# Crystals that contain oxygen: computed bulk modulus, Debye temperature and volume per atom

The table summarizes the bulk modulus, Debye temperature and volume per atom computed for 10 crystals that contain oxygen, using the rigid-ion Morse method as implemented in LAMMPS 22 Jul 2025.

<table>
<tr><th>crystal</th><th>structure</th><th>bulk modulus (GPa)</th><th>elastic Debye temperature (K)</th><th>volume per atom (Å³)</th></tr>
<tr><td>Ba6SiGeO10</td><td>I-42m</td><td>61.3</td><td>316.78</td><td>17.3</td></tr>
<tr><td>Zr3TiO8</td><td>C222</td><td>194.7</td><td>546.57</td><td>13.6</td></tr>
<tr><td>CaZn5O6</td><td>P31m</td><td>132.6</td><td>357.18</td><td>12.5</td></tr>
<tr><td>Nd2TiZnO6</td><td>P4/mmm</td><td>149.7</td><td>509.11</td><td>12.3</td></tr>
<tr><td>BaCaTi2O6</td><td>Fm-3m</td><td>168.4</td><td>626.04</td><td>12.2</td></tr>
<tr><td>Mg2Zn3O5</td><td>I-4m2</td><td>138.6</td><td>406.62</td><td>11.8</td></tr>
<tr><td>ZrZnO3</td><td>R3c</td><td>180.2</td><td>600.57</td><td>11.5</td></tr>
<tr><td>Ti2Sn3O10</td><td>P-42_1m</td><td>215.4</td><td>666.90</td><td>11.4</td></tr>
<tr><td>Mg2Zn2SiSnO8</td><td>C2/m</td><td>154.0</td><td>549.85</td><td>10.7</td></tr>
<tr><td>Si3GeO8</td><td>P2/m</td><td>298.6</td><td>913.28</td><td>8.6</td></tr>
</table>

A broad positive correlation between Debye temperature and bulk modulus is observed, with a higher Debye temperature mostly going together with a higher bulk modulus. One counterexample is found in BaCaTi2O6, whose Debye temperature is higher than that of Zr3TiO8 (626.04 K against 546.57 K) while its bulk modulus is lower (168.4 GPa against 194.7 GPa). The upper end of the bulk modulus range is occupied by Si3GeO8 (298.6 GPa) and the lower end by Ba6SiGeO10 (61.3 GPa).